Data: lattice parameter a and formation energy of crystals of space group R-3m that contain oxygen

The table lists lattice parameter a and formation energy for 8 crystals of space group R-3m that contain oxygen, calculated with RPBE in SIESTA 5.4.2.

```
crystal     a (Å)  formation energy (eV/atom)
MgZnO2     3.0780                       -1.98
ZnCdO2     3.2378                       -1.25
KScO2      3.2829                       -2.71
Hf2Ti3O10  3.5544                       -2.88
Hf2Sn3O10  3.6011                       -1.98
KSbO2      3.6065                       -1.13
Zr3Hf2O10  3.6383                       -3.24
KBiO2      3.6855                       -1.24
```

Lattice parameter a ranges from 3.0780 Å for MgZnO2 to 3.6855 Å for KBiO2. Sorting by formation energy gives no clear pattern in lattice parameter a. Of the crystals listed, 3 contain hafnium. Their mean lattice parameter a is 3.5979 Å, against 3.3781 Å for the others.